# Table of change in volume per atom, substitution energy and distance to the site's neighbours for indium-doped crystals

Here are change in volume per atom, substitution energy and distance to the site's neighbours for 17 indium-doped crystals. The calculations used PET-OMat-S and were carried out in UPET 0.3.1.

```
crystal     crystal structure                                                             defect  change in volume (%)  substitution energy (eV)  mean distance to neighbours (Å)
ZnCdO2                   P3m1                                         In-doped, cell of 32 atoms                -0.354                    -0.987                             2.09
CdPtF6                    R-3                                         In-doped, cell of 32 atoms                -1.160                    -0.529                             2.15
TaSiC2                 P6_3mc                                         In-doped, cell of 32 atoms                 3.123                     1.901                             2.20
Mg2ZnO3                 P-3m1                                         In-doped, cell of 48 atoms                 2.656                     4.527                             2.21
MgZn2CdS4                 R3m                                         In-doped, cell of 32 atoms                 1.750                     0.984                             2.54
PtS                  P4_2/mmc                                         In-doped, cell of 32 atoms                 1.742                    -0.144                             2.58
GaAlP2                    R3m                                         In-doped, cell of 28 atoms                 1.669                     0.547                             2.58
CdSe              zinc blende                                         In-doped, cell of 32 atoms                 0.516                     0.318                             2.66
ZnCu2SiSe4             Pmn2_1                                         In-doped, cell of 32 atoms                 2.027                     0.901                             2.69
LaAu2Si2               I4/mmm  In-doped, −1% biaxial strain in the (001) plane, cell of 25 atoms                 1.677                     0.793                             2.71
Pt3IrSi4                   Pm                                         In-doped, cell of 32 atoms                 2.024                     1.214                             2.73
Cd2TeSe                 P-4m2                                         In-doped, cell of 32 atoms                 0.579                     0.384                             2.77
PdPt3Si2                 C222                                         In-doped, cell of 24 atoms                 2.512                     2.337                             2.78
Sn4As3                   R-3m                                         In-doped, cell of 28 atoms                -0.392                     0.108                             2.82
AlSb              zinc blende                                         In-doped, cell of 32 atoms                 1.147                     0.150                             2.83
ScSnSe2I                I-4m2                                         In-doped, cell of 25 atoms                -0.014                    -0.054                             3.13
SnSb                rock salt                                         In-doped, cell of 32 atoms                 0.411                     0.301                             3.14
```

The substitution energy ranges from -0.987 eV for In-doped ZnCdO2 to 4.527 eV for In-doped Mg2ZnO3. Where the substitution energy is higher, the change in volume per atom is usually larger too. Compare In-doped CdSe with In-doped PtS. The substitution energy of In-doped CdSe, 0.318 eV, is higher than the -0.144 eV of In-doped PtS. The change in volume per atom of In-doped CdSe, 0.516 %, is smaller than the 1.742 % of In-doped PtS. This goes against the tendency.